This table gives effective electron mass, effective hole mass and minimum direct gap for 9 crystals that contain tin. The values are not measured. They were calculated with PBE, using GPAW. Only the mean atomic mass does not come from the calculations. It is computed from the formula.

| crystal | structure | electron mass (mₑ) | hole mass (mₑ) | mean atomic mass (u) | minimum direct gap (eV) |
|---|---|---|---|---|---|
| SnPb3Te4 | P4/mmm | 0.129 | 0.1 | 156 | 0.41 |
| MgCd2SnSe4 | Pmm2 | 0.318 | 0.8 | 85 | 1.39 |
| Hf5SnN8 | R-3m | 0.321 | 0.6 | 80 | 1.64 |
| KSn3P3 | Pnma | 0.337 | 0.7 | 70 | 1.12 |
| HfSnO4 | P2/c | 0.427 | 2.1 | 60 | 3.26 |
| Sr2ZrSnO6 | P4/m | 0.435 | 1.2 | 48 | 3.63 |
| ZrGeSn2O8 | I-4 | 0.269 | 3.1 | 44 | 1.98 |
| Li2ZnSnS4 | Pmn2_1 | 0.290 | 0.8 | 41 | 1.83 |
| Ti5SnN8 | R-3m | 0.493 | 0.6 | 34 | 0.88 |

- The table shows a tendency for the effective hole mass to increase with the minimum direct gap. Some crystals do not fit this tendency.
- The tendency does not hold for Sr2ZrSnO6 and ZrGeSn2O8. For Sr2ZrSnO6, the minimum direct gap is 3.63 eV and the effective hole mass is 1.2 mₑ. For ZrGeSn2O8, they are 1.98 eV and 3.1 mₑ. So Sr2ZrSnO6 has the larger minimum direct gap but the smaller effective hole mass.
- The largest minimum direct gap in the table belongs to Sr2ZrSnO6 (3.63 eV), and the smallest to SnPb3Te4 (0.41 eV).